### Crystals that contain arsenic and their band gap, effective hole mass and effective electron mass

We calculated the band gap, effective hole mass and effective electron mass of 18 crystals that contain arsenic with LDA in GPAW. The results are collected in the table below. Before these calculations, the structures had been relaxed with r2SCAN, which is a different method. Only the mean atomic mass does not come from the calculations. It is computed from the formula. This type of calculation does not establish that all of these crystals can be made, and some of them have never existed outside calculations.

| crystal | structure | band gap (eV) | hole mass (mₑ) | mean atomic mass (u) | electron mass (mₑ) |
|---|---|---|---|---|---|
| Al3In2As4P | Cm | 0.82 | 0.38 | 64.12 | 0.068 |
| BeGeAs2 | I-42d | 0.64 | 0.16 | 57.87 | 0.309 |
| CsHgAs3O6 | R3 | 1.54 | 0.94 | 59.48 | 0.980 |
| Al4AsP3 | Amm2 | 1.27 | 0.32 | 34.47 | 0.300 |
| TiRhAs | half-Heusler | 0.77 | 0.58 | 75.23 | 0.601 |
| Al6AsP5 | C222 | 1.34 | 0.32 | 32.64 | 0.312 |
| Al6As5P | Pm | 1.25 | 0.24 | 47.29 | 0.307 |
| Al4Ga2As3P3 | Pm | 1.20 | 0.23 | 47.09 | 0.336 |
| Ga3AsP2 | Imm2 | 1.18 | 0.17 | 57.67 | 0.075 |
| ZnSiAs2 | I-42d | 0.97 | 0.13 | 60.83 | 0.065 |
| Li7TaAs4 | C2/c | 1.57 | 0.96 | 44.10 | 0.728 |
| Ga4As3P | Amm2 | 0.58 | 0.10 | 66.83 | 0.037 |
| Na6SbAsO8 | P23 | 2.56 | 3.96 | 28.91 | 0.425 |
| Al6SbAs3P2 | Cm | 1.03 | 0.31 | 47.53 | 0.209 |
| CdSiAs2 | I-42d | 0.41 | 0.08 | 72.58 | 0.039 |
| AlIn3As2P2 | Cmm2 | 0.45 | 0.11 | 72.90 | 0.042 |
| Ag3AsO3 | R3c | 1.73 | 1.05 | 63.79 | 1.031 |
| MgSiAs2 | I-42d | 1.19 | 0.20 | 50.56 | 0.343 |

When the crystals are compared by effective electron mass, those with a larger effective electron mass mostly also have a larger effective hole mass. Compare MgSiAs2 and Al3In2As4P. MgSiAs2 has the larger effective electron mass, 0.343 mₑ against 0.068 mₑ. Its effective hole mass, however, is smaller: 0.20 mₑ against 0.38 mₑ. The tendency also fails for Al4Ga2As3P3 and Al4AsP3. Al4Ga2As3P3 has the larger effective electron mass of the two (0.336 mₑ and 0.300 mₑ), yet the effective hole mass of Al4Ga2As3P3, 0.23 mₑ, is smaller than the 0.32 mₑ of Al4AsP3. For the 3 crystals that contain oxygen, the mean effective hole mass is 1.98 mₑ, compared with 0.29 mₑ for the others. The largest effective hole mass in the table belongs to Na6SbAsO8 (3.96 mₑ), and the smallest to CdSiAs2 (0.08 mₑ).